## Crystals that contain molybdenum: calculated volume per atom, density and formation energy

Calculations with PBEsol in VASP were carried out for 14 crystals that contain molybdenum, and the resulting volume per atom, density and formation energy are collected below. The mean atomic mass is not a result of the calculations but follows from the formula.

| crystal | structure | mean atomic mass (u) | volume per atom (Å³) | density (g/cm³) | formation energy (eV/atom) |
|---|---|---|---|---|---|
| Cr4MoN5 | P-6m2 | 37.40 | 8.270 | 7.509 | -0.6801 |
| Ti2Mo2CN3 | Imm2 | 42.71 | 9.810 | 7.229 | -0.9923 |
| Al2WMoN4 | P3m1 | 48.72 | 11.048 | 7.323 | -0.7394 |
| Mo4N3 | I4/mmm | 60.83 | 10.763 | 9.385 | -0.3771 |
| TiCo4Mo | F-43m | 63.26 | 11.612 | 9.046 | -0.1491 |
| MoSiGe | P4mm | 65.55 | 14.065 | 7.739 | -0.4042 |
| NbCrMo | P3m1 | 80.28 | 14.682 | 9.080 | 0.0614 |
| PdMoGe | P4/nmm | 91.67 | 15.574 | 9.774 | -0.1328 |
| ReMoSbS2 | Pm | 93.61 | 18.249 | 8.518 | -0.4236 |
| CuPtMo6 | Pm-3 | 104.29 | 14.830 | 11.678 | -0.0033 |
| Re3MoTe4S4 | R3m | 107.77 | 21.138 | 8.466 | -0.4882 |
| MoSn2 | I4/mmm | 111.12 | 19.122 | 9.650 | 0.0404 |
| TaMo3 | Pm-3n | 117.20 | 16.183 | 12.026 | 0.0779 |
| HfIr2MoSi2 | Pmn2_1 | 119.17 | 14.686 | 13.475 | -0.8702 |

On the whole, the volume per atom is larger where the mean atomic mass is higher, although the tendency is not strict. One departure from this is found for HfIr2MoSi2 compared with ReMoSbS2. The mean atomic mass is higher for HfIr2MoSi2 (119.17 u against 93.61 u), but the volume per atom is smaller (14.686 Å³ against 18.249 Å³). The tendency is also broken by TaMo3 and Re3MoTe4S4: the mean atomic mass is higher for TaMo3 (117.20 u) than for Re3MoTe4S4 (107.77 u), yet the volume per atom of TaMo3, 16.183 Å³, is smaller than the 21.138 Å³ found for Re3MoTe4S4. A mean volume per atom of 9.973 Å³ is obtained for the 4 crystals that contain nitrogen, compared with 16.014 Å³ for the rest. The largest volume per atom in the table is found for Re3MoTe4S4 (21.138 Å³), the smallest for Cr4MoN5 (8.270 Å³).